# Table: elastic constant C12 and effective hole mass, crystals that contain selenium

Calculated elastic constant C12 and effective hole mass for 9 crystals that contain selenium (LDA, SIESTA).

| crystal | structure | C12 (GPa) | hole mass (mₑ) |
|---|---|---|---|
| MgScSe2I | I-4m2 | 35.39 | 1.1 |
| MoTeSe | R3m | 39.61 | 1.0 |
| MoSe2 | P6_3/mmc | 48.19 | 0.9 |
| MgPbSeS | P3m1 | 33.60 | 0.6 |
| NaAlSe2 | I-42d | 29.16 | 0.5 |
| Al2SeS | R3m | 28.61 | 0.4 |
| Al4Se3S | P3m1 | 27.15 | 0.4 |
| Al2TeSe | P-6m2 | 22.88 | 0.3 |
| Ga4TeSeS2 | P3m1 | 29.73 | 0.2 |

Range of elastic constant C12: from 22.88 GPa for Al2TeSe up to 48.19 GPa for MoSe2. Where the effective hole mass is larger, the elastic constant C12 tends to be higher as well. The trend fails for Al4Se3S and Ga4TeSeS2. Although the effective hole mass of Al4Se3S is larger (0.4 mₑ, against 0.2 mₑ), its elastic constant C12 is lower, at 27.15 GPa against 29.73 GPa. Averaged over the 4 crystals that contain aluminium, the elastic constant C12 is 26.95 GPa. The remaining crystals average 37.30 GPa.